# Point defects in crystals that contain oxygen: calculated maximum atomic spin moment, gap between filled and empty levels and maximum shift of a host atom

Here I report calculated maximum atomic spin moment, gap between filled and empty levels and maximum shift of a host atom for 8 point defects in crystals that contain oxygen. All values come from PBEsol calculations carried out in VASP.

<table>
<tr><th>crystal</th><th>crystal structure</th><th>defect</th><th>max. spin moment of an atom (μB)</th><th>gap between filled and empty levels (eV)</th><th>max. shift of a host atom (Å)</th></tr>
<tr><td>MgSnO3</td><td>R-3</td><td>Mg-on-Sn antisite, cell of 40 atoms</td><td>0.19</td><td>0.000</td><td>0.1</td></tr>
<tr><td>MgZnSiO4</td><td>I2_12_12_1</td><td>Si vacancy, cell of 27 atoms</td><td>0.64</td><td>0.148</td><td>0.6</td></tr>
<tr><td>VPO5</td><td>C2/m</td><td>P vacancy, cell of 27 atoms</td><td>0.51</td><td>0.483</td><td>1.8</td></tr>
<tr><td>CrBO3</td><td>R-3c</td><td>O interstitial, cell of 41 atoms</td><td>2.84</td><td>1.252</td><td>0.7</td></tr>
<tr><td>NiP2O6</td><td>C2/c</td><td>Ni vacancy (site 2 of 2), cell of 35 atoms</td><td>1.80</td><td>0.000</td><td>0.6</td></tr>
<tr><td>Cs6CuAuO2</td><td>P-6m2</td><td>Cs vacancy (site 2 of 2), cell of 29 atoms</td><td>0.20</td><td>0.045</td><td>0.6</td></tr>
<tr><td>ZnBe3O4</td><td>I-42m</td><td>Be vacancy (site 2 of 2), +0.5% biaxial strain in the (001) plane, cell of 39 atoms</td><td>0.24</td><td>0.000</td><td>0.3</td></tr>
<tr><td>Si2N2O</td><td>Cmc2_1</td><td>Cu interstitial, cell of 31 atoms</td><td>0.27</td><td>0.000</td><td>0.2</td></tr>
</table>

Crystals with a larger maximum shift of a host atom tend to have a larger gap between filled and empty levels as well. An exception: the P vacancy in VPO5 has a larger maximum shift of a host atom than the O interstitial in CrBO3 (1.8 Å against 0.7 Å), yet its gap between filled and empty levels of 0.483 eV is smaller than the 1.252 eV of the O interstitial in CrBO3.